**Computed band gaps: crystals of space group P6_3/mmc**

For this exercise we took 10 crystals of space group P6_3/mmc and calculated their band gaps with HSE06@PBE, using GPAW 26.7.0. The results are in the table. Before these calculations, the crystal structures had been relaxed with rev-vdW-DF2. The mean atomic mass in the table was not a result of the calculations. It followed directly from the chemical formula.

| crystal | band gap (eV) | mean atomic mass (u) |
|---|---|---|
| PbSe | 1.633 | 143.09 |
| GaTe | 0.592 | 98.66 |
| WS2 | 1.466 | 82.65 |
| WO2 | 1.840 | 71.95 |
| MoS2 | 1.368 | 53.36 |
| GaN | 2.486 | 41.87 |
| ZnO | 2.393 | 40.69 |
| AlN | 2.937 | 20.49 |
| BN | 4.808 | 12.41 |
| C | 4.387 | 12.01 |

The band gap and the mean atomic mass tended to move in opposite directions. Crystals whose band gap was larger mostly had a mean atomic mass that was lower. Not all crystals followed this. Compared with MoS2, PbSe had a larger band gap, 1.633 eV against 1.368 eV, and still a higher mean atomic mass, 143.09 u against 53.36 u. Averaged over the 3 crystals that contain nitrogen, the band gap was 3.410 eV. Averaged over the others, it was 1.954 eV.